Computed band gap and effective electron mass for a set of crystals of four elements

Calculations with rSCAN in GPAW gave the band gap and effective electron mass of 6 crystals of four elements, which the table reports. Structural relaxation was done in advance, with HSE06+D3.

```
crystal              band gap (eV)  electron mass (mₑ)
Mg2Al2Te2S3 (P-3m1)          2.647                0.34
Mg2Sc2Te2S3 (P-3m1)          1.912                2.42
Mg2In2Te2S3 (P-3m1)          1.571                0.32
AlSiPS (P3m1)                1.417                0.56
AlGePS (P3m1)                1.290                0.52
AlSnPS (P3m1)                1.233                0.54
```

The effective electron mass ranges from 0.32 mₑ for Mg2In2Te2S3 to 2.42 mₑ for Mg2Sc2Te2S3. The table shows no clear relation between the band gap and the effective electron mass. Replacing one element by the next one down its group gives the series AlSiPS 0.56 mₑ, AlGePS 0.52 mₑ, AlSnPS 0.54 mₑ. The effective electron mass does not change in one direction along it.